**Results for crystals that contain tantalum: volumes per atom**

We start with 10 crystals that contain tantalum. Their volumes per atom were calculated with MACE-MPA-0 in MACE, and the table shows the results. The column with the mean atomic mass follows from the formula alone, not from the calculations. It should be kept in mind that these calculations cannot show whether each crystal can be made. Some exist only on paper.

```
crystal	mean atomic mass (u)	volume per atom (Å³)
TaPO (P2_1/c)	75.97	14.399
Ta5Nb (R-3m)	166.28	18.779
TaMoCN (P4/mmm)	75.73	10.529
ScTaGa2Ni2 (Pmc2_1)	80.46	15.027
Hf2Ta3V2C7 (R3m)	77.56	10.936
Ta3S2 (Aem2)	121.39	18.379
Ta3NbN4O4 (Cm)	62.98	13.921
ScTaO4 (P-1)	48.32	11.325
TaNbC2 (Fd-3m)	74.47	11.324
TaMo (P4/nmm)	138.45	16.900
```

A higher mean atomic mass and a larger volume per atom tend to go together in these crystals, even if not every crystal fits the pattern. Look at TaMoCN and ScTaO4 to see that the rule is not strict: TaMoCN has a higher mean atomic mass (75.73 u against 48.32 u), but a smaller volume per atom (10.529 Å³ against 11.325 Å³). TaPO and TaMoCN have nearly the same mean atomic mass, 75.97 u and 75.73 u, but clearly different values of volume per atom: 14.399 Å³ and 10.529 Å³.